**Calculated band gap and surface energy relative to the bulk and H2 of films with (11-20) faces that contain germanium**

The following table contains the band gap and surface energy relative to the bulk and H2 of 8 films with (11-20) faces that contain germanium. None of the values are measured. They were obtained from calculations with PBE in Quantum ESPRESSO.

| crystal | crystal structure | film | band gap (eV) | surface energy against bulk and H2 (J/m²) |
|---|---|---|---|---|
| Si2Ge3Sn(11-20) | P3m1 | 8.2 Å, H-capped | 1.1 | 0.16 |
| Ge(11-20) | P6_3/mmc | 6.1 Å, H-capped | 1.9 | 0.32 |
| SiGe3(11-20) | P3m1 | 8.0 Å, H-capped | 1.4 | 0.24 |
| Si3Ge(11-20) | P3m1 | 3.9 Å, H-capped | 2.9 | 0.14 |
| Si2GeSn(11-20) | P3m1 | 8.2 Å, H-capped | 1.4 | 0.16 |
| Si3GeSn2(11-20) | P3m1 | 8.4 Å, H-capped | 1.1 | 0.15 |
| Si2Ge(11-20) | P3m1 | 7.9 Å, H-capped | 1.3 | 0.15 |
| SiGe(11-20) | R-3m | 7.9 Å, H-capped | 1.1 | 0.20 |

The surface energy relative to the bulk and H2 does not follow the band gap in any evident way here.